## Crystals that contain lead: density, density of states near the Fermi level and mean nearest-neighbour distance

I calculated the density, density of states near the Fermi level and mean nearest-neighbour distance of 13 crystals that contain lead with r2SCAN, running the unnamed code, and set out the values in the table below.

```
crystal            structure  density (g/cm³)  DOS within 0.2 eV of the Fermi level (states/eV per atom)  mean nearest-neighbour distance (Å)
ThPb               CsCl type            11.99                                                       1.67                                 3.41
AgAuPb3                   C2            11.72                                                       0.41                                 2.93
AuPb4                   Ccce            11.69                                                       0.50                                 2.97
Th3Pb2                P4/mbm            11.61                                                       0.89                                 3.24
ThPb2                 P4/nmm            11.45                                                       0.61                                 3.24
ZnPb3                 I4/mmm            10.25                                                       0.52                                 3.39
GePb4C3                P-43m             8.95                                                       0.14                                 2.39
PbTe               CsCl type             8.77                                                       0.55                                 3.45
PbSbO3      cubic perovskite             8.60                                                       0.14                                 2.26
SiPb3Se                 P3m1             7.87                                                       0.34                                 2.86
CaPb2               P6_3/mmc             7.82                                                       0.38                                 3.31
ZnCu2PbSe4             I-42m             6.21                                                       0.28                                 2.46
Si7Pb3                   R3m             5.32                                                       0.06                                 2.48
```

By and large, mean nearest-neighbour distance and density of states near the Fermi level move in the same direction in this table. I note an exception in ZnPb3 and Th3Pb2. Although ZnPb3 has a larger mean nearest-neighbour distance (3.39 Å) than Th3Pb2 (3.24 Å), its density of states near the Fermi level of 0.52 states/eV per atom is lower than the 0.89 states/eV per atom found for Th3Pb2. CaPb2 and AuPb4 also run against the tendency: the mean nearest-neighbour distance is 3.31 Å for CaPb2 and 2.97 Å for AuPb4, yet the density of states near the Fermi level is 0.38 states/eV per atom for CaPb2 and 0.50 states/eV per atom for AuPb4, so the density of states near the Fermi level of CaPb2 is lower. The 3 crystals that contain thorium have a mean density of states near the Fermi level of 1.06 states/eV per atom, the others one of 0.33 states/eV per atom.